The table below gives the density and Debye temperature of 14 crystals of space group R3m, as calculated with PET-OMat-S in UPET.

```
crystal	density (g/cm³)	elastic Debye temperature (K)
CrCuAsI	5.80	206
Al4As2PN	3.25	388
LiFe3Co3SiGe3	7.32	459
ZnHg4Te3S2	6.96	156
Cu3AsSeS3	4.69	276
AlFe4Pd2Bi	9.31	257
Cu4Se3C4SN4	3.34	277
Al2Cu2Ag	6.59	296
Cd3Hg2Se3S2	6.01	175
Ga2In3As3P2	4.91	275
Al3In2P5	3.37	396
Y2Sc4AlN7	4.78	730
K4CdAsP	2.33	176
Ni2PdPt	13.01	346
```

- Of the crystals in the table, Y2Sc4AlN7 has the highest Debye temperature, at 730 K, and ZnHg4Te3S2 the lowest, at 156 K.
- Within this set of crystals, the density shows no evident dependence on the Debye temperature.
- A mean Debye temperature of 465 K is found for the 3 crystals that contain nitrogen, and one of 274 K for all other crystals in the table.